### Calculated elastic constant C12, longitudinal speed of sound and transverse speed of sound for crystals that contain beryllium

This memo covers 10 crystals that contain beryllium. For each, elastic constant C12, longitudinal speed of sound and transverse speed of sound were calculated with PET-OMat-S, using UPET.

```
crystal           C12 (GPa)  longitudinal speed of sound (km/s)  transverse speed of sound (km/s)
Mg3BeO4 (I-42m)       97.93                                8.94                               5.0
Be4SeS3 (P-43m)       57.92                                7.69                               4.6
BeFeNiSi (F-43m)     179.43                                7.53                               4.1
ZnBe3SeS3 (R3m)       43.66                                6.63                               3.9
BeSO4 (I-4)          -21.41                                6.01                               4.0
BeCuS2 (P-4m2)        46.85                                5.92                               2.9
Zn3BeS4 (P-43m)       56.87                                5.84                               3.3
Be3CdSeS3 (R3m)       35.52                                5.76                               3.3
Be4CdTeS4 (R3m)       54.12                                5.09                               2.8
BeCd4Te4Se (R3m)      27.60                                3.31                               1.7
```

Crystals with a higher longitudinal speed of sound mostly have a higher transverse speed of sound as well. An exception: BeCuS2 has a higher longitudinal speed of sound than Be3CdSeS3 (5.92 km/s, 5.76 km/s), but a lower transverse speed of sound (2.9 km/s, 3.3 km/s). Mg3BeO4 has the highest transverse speed of sound in the table, at 5.0 km/s. BeCd4Te4Se has the lowest, at 1.7 km/s. For crystals that contain cadmium (3 of them), the average transverse speed of sound is 2.6 km/s. For the others it is 4.0 km/s.